For this comparison I took 21 crystals that contain gallium and calculated their band gaps with PBE, using SIESTA. Before these calculations, I had relaxed the crystal structures with PBEsol. I include the mean atomic mass for reference. It depends only on the formula.

```
crystal	structure	mean atomic mass (u)	band gap (eV)
Ga4AsP3	Amm2	55.8	1.41
Y2AlGaP4	Cm	49.8	0.87
Ga4Mo	Immm	75.0	0.00
GaPt9Sn2	P-3m1	171.9	0.00
AlGaO3	Pmn2_1	28.9	2.53
Ga2RhRu	Heusler	85.9	0.00
Al2Ga	C2/m	41.2	0.00
Sc2AlGaSiO8	Cm	26.4	3.56
Li2ZnGaAg4	P4/mmm	72.6	0.00
AlGa3O6	R3	33.2	3.31
GaAl3N4	P6_3mc	25.8	3.65
Al5GaN6	P3m1	24.1	3.62
Ga3SbTe3Se3	Cm	95.1	0.00
GaAgSn	I4mm	98.8	0.00
GaIn3SbAs2P	Pm	89.6	0.00
GaInO3	Pnma	46.5	1.80
AlGa2Sb3	Imm2	88.6	0.53
GaInN2	P3m1	53.1	0.36
Sc2AlGaP4	P3m1	38.8	1.36
Hf2GaAgO6	P4/mmm	63.1	0.00
V2AlGaSe8	C2	69.2	0.17
```

The mean atomic mass and the band gap largely move against each other: the higher the one, the smaller the other, as a rule. The rule does not hold for AlGa2Sb3 compared with Al2Ga. Its mean atomic mass is higher (88.6 u versus 41.2 u), but its band gap is larger (0.53 eV versus 0.00 eV). Splitting the table in two, I get a mean band gap of 2.54 eV for the 3 crystals that contain nitrogen and of 0.86 eV for the rest.